Calculated maximum shift of a host atom and outward shift of the neighbours for point defects in crystals that contain arsenic

All 11 point defects in crystals that contain arsenic in the table were run with CHGNet 0.3.0 in the chgnet package, and the columns give maximum shift of a host atom and outward shift of the neighbours.

```
crystal    crystal structure                                             defect  max. shift of a host atom (Å)  mean outward shift of neighbours (Å)
GaIn4As5                 R3m  As-on-In antisite (site 1 of 4), cell of 30 atoms                          0.086                                −0.071
Ga4SbAs3                 R3m                As-on-Sb antisite, cell of 32 atoms                          0.167                                −0.113
Al8As5P3                  Pm  Al-on-As antisite (site 3 of 5), cell of 32 atoms                          0.234                                 0.168
In4Sb2AsP               Pmm2         Sb vacancy (site 2 of 2), cell of 31 atoms                          0.260                                −0.154
Li2Fe2AsP               P4mm                 Li-on-P antisite, cell of 24 atoms                          0.284                                 0.008
TiAsCl                     –                Cl vacancy, sheet, cell of 35 atoms                          0.543                                 0.386
GaAlAs2                 P3m1         Al vacancy (site 3 of 3), cell of 35 atoms                          0.564                                −0.379
Al5SbAs3P               Imm2         As vacancy (site 2 of 3), cell of 29 atoms                          0.229                                 0.067
Ga6AsP5                 P3m1          P vacancy (site 2 of 5), cell of 35 atoms                          0.101                                 0.091
Al3As2P                 P3m1         Al vacancy (site 1 of 6), cell of 35 atoms                          0.374                                −0.148
Al4GaAsP4                R3m                Ga-on-As antisite, cell of 70 atoms                          0.209                                 0.111
```

Maximum shift of a host atom and outward shift of the neighbours show no clear relation here.